Below are formation energy and volume per atom of 18 crystals that contain aluminium. All values come from PW91 calculations run in SIESTA 5.4.2.

```
crystal     structure  formation energy (eV/atom)  volume per atom (Å³)
AlInBi2          Amm2                       0.091                  29.1
AlNiCuAg        F-43m                      −0.053                  13.8
AlNiCu           P3m1                      −0.150                  12.5
Nb3AlPtMo3         R3                      −0.248                  16.5
AlBP2             R3m                      −0.305                  16.4
Al2CoRh          C2/m                      −0.466                  13.5
Sc4AlInOs2       Pmmm                      −0.534                  18.9
Al2PN             R3m                      −0.784                  15.5
YAl2InN4         Cmmm                      −0.877                  11.7
Sr6AlInN6         P-6                      −0.937                  20.3
Sr3AlN3        P6_3/m                      −1.130                  19.5
Sc2Al3GaN6       P3m1                      −1.465                   9.8
TiAlBi2O6          R3                      −2.102                  12.0
AlInO3           R-3c                      −2.269                  10.3
AlGaO3           R-3c                      −2.391                   9.5
Sc2AlInO6          R3                      −3.047                  11.4
Sc2AlGaO6          R3                      −3.052                  10.5
ScAl3O6            Cm                      −3.181                  10.6
```

As a rule, though not without exceptions, a crystal with a larger volume per atom also has a higher formation energy. Not every pair follows this. For Sr6AlInN6 the volume per atom is 20.3 Å³, for AlNiCu it is 12.5 Å³, yet the formation energy of Sr6AlInN6, at −0.937 eV/atom, is lower than the −0.150 eV/atom of AlNiCu. AlInBi2 has the largest volume per atom (29.1 Å³), AlGaO3 the smallest (9.5 Å³).